# Calculated density of states near the Fermi level and maximum atomic spin moment of crystals of three elements

The table lists the density of states near the Fermi level and maximum atomic spin moment of 15 crystals of three elements, calculated with LDA in FLEUR. The structures entering these calculations are those obtained earlier by relaxation with PBEsol.

\begin{tabular}{lrrr}
\hline
crystal & structure & DOS within 0.2 eV of the Fermi level (states/eV per atom) & max. spin moment of an atom (μB) \\
\hline
CoNi2Pt & P2/m & 1.4 & 1.6 \\
RbMnBi & P4/nmm & 0.8 & 3.9 \\
TiFe3N & Pm-3m & 0.9 & 0.0 \\
FeNiB & Ima2 & 0.8 & 1.6 \\
SmCuSn & P6\_3mc & 3.9 & 5.5 \\
Co5CuAg2 & P3m1 & 0.9 & 1.6 \\
FeNiB2 & Imma & 0.5 & 0.7 \\
Pr2SeO2 & P-3m1 & 3.8 & 1.9 \\
SmRuSi & P4/nmm & 4.5 & 5.6 \\
Co3Ni2Cu3 & Pmm2 & 1.2 & 1.5 \\
TiNbCu3 & I4mm & 0.7 & 0.0 \\
MnCoPt6 & P4/mmm & 1.4 & 3.5 \\
CrCoGe & P6\_3/mmc & 1.3 & 1.2 \\
DyYN2 & P4/mmm & 3.2 & 4.9 \\
MnFe5Co4 & P4/mmm & 1.1 & 2.6 \\
\hline
\end{tabular}

A higher density of states near the Fermi level is, for the most part, accompanied by a larger maximum atomic spin moment. The tendency does not hold for CrCoGe and RbMnBi. Although CrCoGe has a higher density of states near the Fermi level (1.3 states/eV per atom, compared with 0.8 states/eV per atom), its maximum atomic spin moment is smaller: 1.2 μB against 3.9 μB.